Using GPAW at the MS2 level, the mean nearest-neighbour distance, band gap, effective hole mass and effective electron mass were worked out for 6 crystals of two elements, as the table shows.

| crystal | structure | mean nearest-neighbour distance (Å) | band gap (eV) | hole mass (mₑ) | electron mass (mₑ) |
|---|---|---|---|---|---|
| CaSe | rock salt | 2.97 | 2.525 | 0.444 | 0.4 |
| BeTe | zinc blende | 2.43 | 2.310 | 0.303 | 0.4 |
| BSb | zinc blende | 2.26 | 0.846 | 0.221 | 0.3 |
| GeSe2 | P3_121 | 2.38 | 1.514 | 0.794 | 0.5 |
| HfO2 | fluorite | 2.19 | 4.002 | 0.704 | 0.8 |
| SiO2 | P4_12_12 | 1.63 | 6.039 | 1.966 | 0.5 |

Where the effective hole mass was larger, the band gap was usually larger too. The tendency did not hold for GeSe2 and CaSe. Although GeSe2 had the larger effective hole mass, 0.794 mₑ against 0.444 mₑ, its band gap was smaller (1.514 eV against 2.525 eV). No crystal in the table exceeded the band gap of SiO2, which came to 6.039 eV, and none fell below the 0.846 eV of BSb.